**Table of substitution energy and distance to the site's neighbours for aluminium-doped crystals**

The substitution energy and distance to the site's neighbours of 17 aluminium-doped crystals were calculated with MACE-MPA-0 in MACE and are tabulated below.

```
crystal    crystal structure                                                                defect  substitution energy (eV)  mean distance to neighbours (Å)
KMgF3       cubic perovskite                                            Al-doped, cell of 35 atoms                       1.5                             1.86
Ta6SiGe                 Pm-3                                            Al-doped, cell of 32 atoms                       0.5                             2.87
MgTiSnTe4                  –                                     Al-doped, sheet, cell of 28 atoms                       0.3                             2.88
ZrTiSi4                 Amm2                                            Al-doped, cell of 30 atoms                       0.2                             2.77
TiTaSi2                 Immm     Al-doped, +1% biaxial strain in the (010) plane, cell of 32 atoms                       0.1                             2.78
Si4Ge5Sn                  Cm                                            Al-doped, cell of 30 atoms                       0.0                             2.48
Ge7Sn                   Amm2                                            Al-doped, cell of 32 atoms                       0.0                             2.47
ZnCdSeS                 P3m1                                            Al-doped, cell of 36 atoms                       0.0                             2.38
Si3GeO8                  R-3                                            Al-doped, cell of 24 atoms                      −0.1                             1.94
SiGe4Sn3               P-43m                                            Al-doped, cell of 32 atoms                      −0.1                             2.51
Ga2SbAs                  R3m                                            Al-doped, cell of 28 atoms                      −0.2                             2.57
Pt2MoSi3              Pmc2_1                                            Al-doped, cell of 24 atoms                      −0.2                             2.62
ZnCd2S3                 P3m1                                            Al-doped, cell of 36 atoms                      −0.2                             2.33
GaAgTe2                I-42d                                            Al-doped, cell of 32 atoms                      −0.3                             2.66
GeSn2Te4                 P-1                                            Al-doped, cell of 35 atoms                      −0.3                             2.89
GaFe3             Cu3Au type  Al-doped, −0.75% biaxial strain in the (001) plane, cell of 32 atoms                      −0.3                             2.58
W2MoSi5Ge                 Cm                                            Al-doped, cell of 36 atoms                      −0.5                             2.65
```

The table shows no clear relation between substitution energy and distance to the site's neighbours.

All defects are neutral. Their energies are given for atoms exchanged with the pure elements.